Below are EAM results for 9 crystals of space group P3m1. The calculations were run in LAMMPS and give the bulk modulus and elastic constant C44 of each crystal.

| crystal | bulk modulus (GPa) | C44 (GPa) |
|---|---|---|
| Co2Ni3Pd | 170.2 | 56.02 |
| NiAg | 115.6 | 33.98 |
| Fe2Co5Ni3 | 166.6 | 53.13 |
| Fe2Co5Pt3 | 190.1 | 59.76 |
| Fe2PdPt | 167.6 | 44.61 |
| NiPd | 156.4 | 45.27 |
| Fe3Co10Pd | 170.3 | 52.98 |
| Fe2Co5Pd3 | 169.6 | 51.54 |
| CoNiPd | 160.2 | 49.08 |

In this table, bulk modulus and elastic constant C44 mostly rise together. A few crystals may depart from this. Compare Fe2PdPt with CoNiPd. The bulk modulus is 167.6 GPa for Fe2PdPt and 160.2 GPa for CoNiPd. The elastic constant C44, however, is 44.61 GPa for Fe2PdPt and 49.08 GPa for CoNiPd, so that of Fe2PdPt is lower. Fe2Co5Pd3 and Fe2Co5Ni3 form another exception. The bulk modulus of Fe2Co5Pd3 (169.6 GPa) is higher than that of Fe2Co5Ni3 (166.6 GPa). The elastic constant C44 of Fe2Co5Pd3 (51.54 GPa) is, however, lower than that of Fe2Co5Ni3 (53.13 GPa). The bulk modulus of Fe2Co5Pt3 is the highest in this set, at 190.1 GPa. At the other end, NiAg has a bulk modulus of 115.6 GPa. Co2Ni3Pd and Fe2PdPt are almost equal in bulk modulus. They are far apart in elastic constant C44: 56.02 GPa against 44.61 GPa. Their values of bulk modulus are 170.2 GPa and 167.6 GPa.